Using VASP and revTPSS, we obtained the volume per atom, band gap and density of 8 crystals that contain potassium, listed in the table that follows.

| crystal | structure | volume per atom (Å³) | band gap (eV) | density (g/cm³) |
|---|---|---|---|---|
| K2Te | antifluorite | 46.670 | 2.45 | 2.4 |
| KTiSn2O6 | Amm2 | 19.880 | 0.00 | 3.5 |
| KScZr2O6 | Amm2 | 14.223 | 3.52 | 4.2 |
| KMgBi | P4/nmm | 34.065 | 0.55 | 4.4 |
| KTaS3 | cubic perovskite | 22.759 | 0.00 | 4.6 |
| KLaTi2O6 | P4/mmm | 12.086 | 1.91 | 5.1 |
| K2TaNbO6 | Fm-3m | 12.914 | 1.84 | 5.8 |
| KLaSn2O6 | P4/mmm | 13.714 | 1.45 | 6.2 |

On the whole, the density falls as the volume per atom rises. Compare KMgBi and KTiSn2O6. KMgBi has the larger volume per atom, 34.065 Å³ against 19.880 Å³, yet the density of KMgBi, at 4.4 g/cm³, is higher than the 3.5 g/cm³ of KTiSn2O6.

KMgBi takes up more volume per atom than KTiSn2O6, yet it is denser. The reason is the mean atomic mass, which is 90.8 u for KMgBi and 42.0 u for KTiSn2O6. The volume per atom ranges from 12.086 Å³ for KLaTi2O6 to 46.670 Å³ for K2Te.

The calculations do not establish that every crystal in this set can be made. Some exist only on paper.